### Results for crystals of space group Cmmm: densities of states near the Fermi level

We calculated densities of states near the Fermi level for 9 crystals of space group Cmmm. The runs used AM05 in VASP. Results are in the table. The crystal structures were relaxed beforehand with r2SCAN. Unlike the other columns, mean atomic mass is not a calculated value. It is set by the formula.

<table>
<tr><th>crystal</th><th>mean atomic mass (u)</th><th>DOS within 0.2 eV of the Fermi level (states/eV per atom)</th></tr>
<tr><td>VIrO4</td><td>51.19</td><td>0.606</td></tr>
<tr><td>Ta2S5</td><td>74.60</td><td>0.563</td></tr>
<tr><td>NbW</td><td>138.37</td><td>0.668</td></tr>
<tr><td>TaCo2Mo</td><td>98.69</td><td>0.970</td></tr>
<tr><td>Nb4CN3</td><td>53.21</td><td>0.400</td></tr>
<tr><td>NbMo</td><td>94.43</td><td>0.633</td></tr>
<tr><td>IrWO4</td><td>73.34</td><td>0.282</td></tr>
<tr><td>IrRuO4</td><td>59.55</td><td>0.486</td></tr>
<tr><td>TaNb</td><td>136.93</td><td>1.434</td></tr>
</table>

In most cases, a higher density of states near the Fermi level goes with a higher mean atomic mass. VIrO4 and IrWO4 do not fit. With 0.606 states/eV per atom against 0.282 states/eV per atom, VIrO4 has the higher density of states near the Fermi level. Its mean atomic mass, 51.19 u, is nonetheless lower than that of IrWO4, 73.34 u.